**Band gap and effective electron mass of selected crystals that contain gallium**

Calculated values of band gap and effective electron mass are tabulated for 16 crystals that contain gallium. The method is LDA and the program CP2K. All structures were first relaxed using PBEsol. The mean atomic mass needs no calculation beyond the formula itself.

| crystal | mean atomic mass (u) | band gap (eV) | electron mass (mₑ) |
|---|---|---|---|
| Sc3GaInN5 (I4mm) | 39 | 0.34 | 0.26 |
| Ga4CdSnO8 (F-43m) | 46 | 0.37 | 0.61 |
| Ga2InN3 (P3m1) | 49 | 0.36 | 0.09 |
| Al3GaB2N6 (P31m) | 21 | 3.91 | 0.48 |
| Sc2Al2GaInN6 (C2) | 34 | 1.92 | 0.71 |
| Sc3GaN4 (R-3m) | 33 | 0.40 | 0.33 |
| Sc2GaInO6 (R3) | 37 | 3.16 | 0.43 |
| AlGaInAs3 (Imm2) | 73 | 0.32 | 0.03 |
| AlGa3In4N8 (P-4) | 50 | 0.62 | 0.09 |
| AlGa3In2N6 (P31m) | 46 | 1.27 | 0.14 |
| Sc2Zn2GaInO8 (Cm) | 38 | 1.71 | 0.26 |
| AlGa5As6 (Cm) | 69 | 0.36 | 0.02 |
| YAlGa2N4 (P-42m) | 39 | 1.51 | 0.21 |
| AlGaInN3 (Cc) | 42 | 1.35 | 0.17 |
| Al2Ga3InN6 (R3) | 38 | 2.03 | 0.20 |
| ScGaO3 (R32) | 33 | 3.77 | 0.45 |

Where the mean atomic mass is higher, the band gap is mostly smaller. The tendency does not hold for AlGa3In4N8 and Sc3GaInN5. Although AlGa3In4N8 has the higher mean atomic mass of the two (50 u, 39 u), its band gap of 0.62 eV is larger than the 0.34 eV of Sc3GaInN5. The tendency also fails for Sc2Zn2GaInO8 and Sc3GaN4. Although Sc2Zn2GaInO8 has the higher mean atomic mass of the two (38 u, against 33 u for Sc3GaN4), its band gap is larger: 1.71 eV as opposed to 0.40 eV. At 3.91 eV, the band gap of Al3GaB2N6 is the largest in the table. That of AlGaInAs3, 0.32 eV, is the smallest.